We calculate gap between filled and empty levels and defect formation energy for 11 point defects in crystals that contain magnesium with PBEsol, running VASP 6.6.1, and list the results below.

```json
[
  {"crystal": "Mg3CdF8", "crystal structure": "Cmmm", "defect": "F vacancy (next to 3 Mg), cell of 23 atoms", "gap between filled and empty levels (eV)": 0.000, "defect formation energy (eV)": 6.322},
  {"crystal": "MgV2O6", "crystal structure": "Amm2", "defect": "O vacancy (1-fold site), cell of 35 atoms", "gap between filled and empty levels (eV)": 0.000, "defect formation energy (eV)": 3.658},
  {"crystal": "Mg2TiSnO6", "crystal structure": "R3", "defect": "H interstitial, cell of 41 atoms", "gap between filled and empty levels (eV)": 0.000, "defect formation energy (eV)": 1.349},
  {"crystal": "MgZnCdO3", "crystal structure": "Imm2", "defect": "H interstitial, cell of 31 atoms", "gap between filled and empty levels (eV)": 0.000, "defect formation energy (eV)": 0.272},
  {"crystal": "CaMgZn4As4", "crystal structure": "P2/m", "defect": "As-on-Zn antisite (4-fold site), cell of 30 atoms", "gap between filled and empty levels (eV)": 0.000, "defect formation energy (eV)": 1.960},
  {"crystal": "MgZn2CdO4", "crystal structure": "Pm", "defect": "Mg interstitial, cell of 33 atoms", "gap between filled and empty levels (eV)": 1.087, "defect formation energy (eV)": -1.343},
  {"crystal": "MgZn3CdSe5", "crystal structure": "Imm2", "defect": "Se vacancy (site 2 of 5), cell of 29 atoms", "gap between filled and empty levels (eV)": 1.336, "defect formation energy (eV)": 3.423},
  {"crystal": "MgZnO2", "crystal structure": "I4_1/amd", "defect": "O vacancy, cell of 31 atoms", "gap between filled and empty levels (eV)": 1.326, "defect formation energy (eV)": 5.145},
  {"crystal": "MgTi2GeO6", "crystal structure": "R3", "defect": "Mg interstitial, cell of 41 atoms", "gap between filled and empty levels (eV)": 0.000, "defect formation energy (eV)": 0.353},
  {"crystal": "MgZn2O3", "crystal structure": "P3m1", "defect": "Zn interstitial, cell of 37 atoms", "gap between filled and empty levels (eV)": 0.894, "defect formation energy (eV)": 3.365},
  {"crystal": "MgTiS3", "crystal structure": "Cm", "defect": "Ti vacancy (site 1 of 2), cell of 29 atoms", "gap between filled and empty levels (eV)": 0.182, "defect formation energy (eV)": 5.377}
]
```

The F vacancy in Mg3CdF8 has the highest defect formation energy in the table, at 6.322 eV, and the Mg interstitial in MgZn2CdO4 the lowest, at −1.343 eV. For this set, knowing the defect formation energy tells us little about the gap between filled and empty levels. Averaged over the 7 crystals that contain oxygen, the defect formation energy is 1.828 eV, against 4.271 eV for the rest.

The energies listed are for neutral defects, where atoms move to or from the pure elements.